In this section we compare 6 crystals of three elements. With HSE06+BSE in VASP, we calculate their exciton binding energies, which the table lists. Before these calculations, we relax the crystal structures with r2SCAN. The formula of each crystal fixes its mean atomic mass, so this column is not a result of the calculations.

```
crystal  structure  mean atomic mass (u)  binding energy of the lowest direct exciton (eV)
TiSnBr6      Fm-3m                  80.8                                               0.7
PbTiO3        P4mm                  60.6                                               0.5
MgHfO3         R-3                  50.2                                               1.0
TiSnCl6      Fm-3m                  47.4                                               0.6
TiSnF6       Fm-3m                  35.1                                               1.2
ZnCN2         R-3m                  26.4                                               0.4
```

Of all the crystals here, TiSnF6 shows the largest exciton binding energy, at 1.2 eV, while ZnCN2 shows the smallest exciton binding energy, at 0.4 eV. For this set of crystals, knowing the mean atomic mass tells us little about the exciton binding energy.